**Table of electronic permittivity and density for crystals of three elements**

Listed here are electronic permittivity and density for 9 crystals of three elements. The values were obtained from calculations with PBEsol in VASP. The mean atomic mass is derived from the chemical formula rather than from the calculations.

| crystal | electronic relative permittivity | mean atomic mass (u) | density (g/cm³) |
|---|---|---|---|
| K2HgO2 (I4/mmm) | 3.16 | 62 | 4.89 |
| RbNaH2 (P4/mmm) | 3.21 | 28 | 2.20 |
| CaBrCl (P-42_1m) | 3.06 | 52 | 2.84 |
| TaAgO3 (R-3c) | 6.99 | 67 | 9.35 |
| AlGa3O6 (Pm) | 4.07 | 33 | 5.49 |
| Mg2TiO4 (spinel) | 3.78 | 23 | 3.63 |
| Sr3AsCl3 (Pm-3m) | 4.54 | 63 | 3.37 |
| CsAu2Br3 (Cmcm) | 4.86 | 128 | 6.63 |
| Na5BrCl4 (R-3m) | 2.65 | 34 | 2.47 |

In general, the electronic permittivity is higher where the density is higher. An exception is seen for K2HgO2 and Sr3AsCl3: K2HgO2 has the higher density of the two (4.89 g/cm³ against 3.37 g/cm³), yet its electronic permittivity is lower (3.16 against 4.54). The electronic permittivity is highest for TaAgO3 and lowest for Na5BrCl4, with values of 6.99 and 2.65 respectively.